For 9 point defects in crystals that contain magnesium we now have maximum atomic spin moment and maximum gap near the Fermi level, calculated at the HSE06 level in the unnamed plane-wave code. They are all in the table. Before these calculations, all structures had been relaxed with PBE.

```json
[
  {"crystal": "Mg2SiO4", "crystal structure": "spinel", "defect": "Mg vacancy, cell of 55 atoms", "max. spin moment of an atom (μB)": 0.22, "max. gap near the Fermi level (eV)": 5.49},
  {"crystal": "ScAlMgO4", "crystal structure": "R3m", "defect": "Zn-doped, cell of 28 atoms", "max. spin moment of an atom (μB)": 0.33, "max. gap near the Fermi level (eV)": 4.63},
  {"crystal": "Mg2TiGeO6", "crystal structure": "R3", "defect": "F-doped, cell of 40 atoms", "max. spin moment of an atom (μB)": 0.62, "max. gap near the Fermi level (eV)": 3.77},
  {"crystal": "MgZnW2O8", "crystal structure": "P2", "defect": "V-doped, cell of 48 atoms", "max. spin moment of an atom (μB)": 0.29, "max. gap near the Fermi level (eV)": 3.28},
  {"crystal": "Li2MgMn3O8", "crystal structure": "R-3m", "defect": "Fe-doped, cell of 28 atoms", "max. spin moment of an atom (μB)": 2.69, "max. gap near the Fermi level (eV)": 3.08},
  {"crystal": "MgZn2O3", "crystal structure": "P2/m", "defect": "Zn vacancy (site 3 of 3), cell of 47 atoms", "max. spin moment of an atom (μB)": 0.13, "max. gap near the Fermi level (eV)": 2.76},
  {"crystal": "MgZnO2", "crystal structure": "P-4m2", "defect": "Zn vacancy, cell of 31 atoms", "max. spin moment of an atom (μB)": 0.38, "max. gap near the Fermi level (eV)": 2.70},
  {"crystal": "MgHfSi2O7", "crystal structure": "C2", "defect": "Au-doped, cell of 44 atoms", "max. spin moment of an atom (μB)": 0.56, "max. gap near the Fermi level (eV)": 2.54},
  {"crystal": "Mg3AlGaO6", "crystal structure": "R3m", "defect": "Cl-doped, cell of 44 atoms", "max. spin moment of an atom (μB)": 0.07, "max. gap near the Fermi level (eV)": 2.43}
]
```

Knowing the maximum gap near the Fermi level here doesn't tell you much about the maximum atomic spin moment. Of all crystals in the table, the Mg vacancy in Mg2SiO4 has the largest maximum gap near the Fermi level (5.49 eV) and Cl-doped Mg3AlGaO6 the smallest maximum gap near the Fermi level (2.43 eV).